This table collects ionisation energy, minimum direct gap and electron affinity for 11 films that contain tellurium, all obtained from LDA calculations in GPAW 26.7.0. Before these calculations, all structures had been relaxed with PBEsol.

```
crystal            crystal structure                     film  ionisation energy (eV)  minimum direct gap (eV)  electron affinity (eV)
InAuTe2(11-20)                  P3m1                    6.8 Å                     5.1                      0.7                    4.46
Cd2HgTe2Se(11-20)               P3m1                    9.0 Å                     5.5                      1.0                    4.45
Ge2SnTe2Se(010)                   Cm                    6.3 Å                     4.8                      0.8                    4.28
Sb4Te3Se3(010)                  C2/m                    8.3 Å                     4.9                      0.9                    4.08
GeTe(11-20)                      R3m                    4.2 Å                     4.6                      0.7                    4.06
Sn2TeS(010)                       Cm                    8.5 Å                     4.6                      0.7                    3.97
MgZn2CdTe4(010)                   Cm                   11.0 Å                     5.5                      1.7                    3.87
TlBiTeSe(11-20)                  R3m                    4.4 Å                     5.0                      1.2                    3.84
ZnBeTeS(010)                      Cm                    9.7 Å                     5.8                      2.2                    3.68
BaCaTe2(110)                       –  10 Å, Ca at the surface                     4.8                      1.7                    3.36
TeO2(001)                   P4_12_12                    9.3 Å                     5.6                      2.6                    3.18
```

Crystals with a larger minimum direct gap mostly have a higher ionisation energy as well. Compare BaCaTe2(110) and InAuTe2(11-20). The minimum direct gap is 1.7 eV for BaCaTe2(110) and 0.7 eV for InAuTe2(11-20), and the ionisation energy is 4.8 eV for BaCaTe2(110) and 5.1 eV for InAuTe2(11-20). The crystal with the larger minimum direct gap thus has the lower ionisation energy, against the tendency.